**Results for crystals that contain chlorine: band gaps**

We calculate the band gaps of 16 crystals that contain chlorine with r2SCAN, using Quantum ESPRESSO, and collect the values in the table below. The crystal structures come from a prior relaxation with PBE. The mean atomic mass in the table follows from the formula and is not a calculated result.

```json
[
  {"crystal": "NaCl", "structure": "CsCl type", "band gap (eV)": 4.76, "mean atomic mass (u)": 29},
  {"crystal": "NaCl", "structure": "P6_3/mmc", "band gap (eV)": 5.34, "mean atomic mass (u)": 29},
  {"crystal": "NaCl", "structure": "zinc blende", "band gap (eV)": 5.43, "mean atomic mass (u)": 29},
  {"crystal": "CaClF", "structure": "P4/nmm", "band gap (eV)": 6.41, "mean atomic mass (u)": 32},
  {"crystal": "KCl", "structure": "P6_3/mmc", "band gap (eV)": 5.24, "mean atomic mass (u)": 37},
  {"crystal": "KCl", "structure": "CsCl type", "band gap (eV)": 5.47, "mean atomic mass (u)": 37},
  {"crystal": "K3BrCl2", "structure": "P-3m1", "band gap (eV)": 5.10, "mean atomic mass (u)": 45},
  {"crystal": "Sr2H2BrCl", "structure": "P4mm", "band gap (eV)": 4.62, "mean atomic mass (u)": 49},
  {"crystal": "SrCl2", "structure": "fluorite", "band gap (eV)": 5.74, "mean atomic mass (u)": 53},
  {"crystal": "Na2YAuCl6", "structure": "Fm-3m", "band gap (eV)": 2.27, "mean atomic mass (u)": 54},
  {"crystal": "CsTiCl3", "structure": "P6_3/mmc", "band gap (eV)": 0.00, "mean atomic mass (u)": 57},
  {"crystal": "TaClO2", "structure": "P4/mmm", "band gap (eV)": 1.31, "mean atomic mass (u)": 62},
  {"crystal": "Ag4BrCl3", "structure": "Pm-3m", "band gap (eV)": 1.17, "mean atomic mass (u)": 77},
  {"crystal": "CsAgCl2", "structure": "Cmcm", "band gap (eV)": 2.82, "mean atomic mass (u)": 78},
  {"crystal": "Cs2Ca2Br5Cl", "structure": "I4/mmm", "band gap (eV)": 4.99, "mean atomic mass (u)": 78},
  {"crystal": "Pt2NCl", "structure": "P4_2", "band gap (eV)": 0.00, "mean atomic mass (u)": 110}
]
```

In general, the mean atomic mass falls as the band gap rises, although not in every case. Counter to this tendency, the mean atomic mass of SrCl2 (53 u) is higher than that of NaCl (CsCl type) (29 u), even though the band gap of SrCl2 is larger (5.74 eV vs 4.76 eV).